### Band gap, effective hole mass and formation energy for a set of crystals of space group Cmc2_1 that contain oxygen

For 15 crystals of space group Cmc2_1 that contain oxygen, the table gives band gap, effective hole mass and formation energy. The values come from PBEsol calculations run in VASP.

```
crystal,band gap (eV),hole mass (mₑ),formation energy (eV/atom)
Ge2As2O,0.462,0.365,-0.3739
In4CO4,1.101,0.513,-0.9284
Si2P2O,1.252,0.684,-0.8129
Ge3N2O3,1.354,0.946,-0.9148
Mg3Ti2O7,2.891,0.996,-2.9715
Li2SnO3,2.082,1.269,-1.8419
Ti3N2O3,1.749,1.389,-2.4261
Zr3N2O3,2.771,1.744,-2.6914
Cu2SiO3,1.334,1.759,-1.5111
LuTaO4,3.466,1.846,-3.2198
Sr2Nb2O7,2.644,1.851,-3.0553
La2Hf2O7,3.970,1.924,-3.6384
BaSrSnO4,2.767,2.024,-2.4875
Mg3Ge2O7,3.154,3.917,-2.2930
La2ZrTiO7,3.035,4.610,-3.4976
```

- On the whole, effective hole mass follows band gap: where the band gap is larger, the effective hole mass tends to be larger.
- Mg3Ti2O7 and Cu2SiO3 go against this: Mg3Ti2O7 has the larger band gap of the two (2.891 eV against 1.334 eV), yet its effective hole mass is smaller, 0.996 mₑ against 1.759 mₑ.
- Likewise, LuTaO4 has a larger band gap than BaSrSnO4, 3.466 eV compared with 2.767 eV, while its effective hole mass is smaller, with 1.846 mₑ for LuTaO4 and 2.024 mₑ for BaSrSnO4.
- Of all entries, La2ZrTiO7 has the largest effective hole mass (4.610 mₑ) and Ge2As2O the smallest (0.365 mₑ).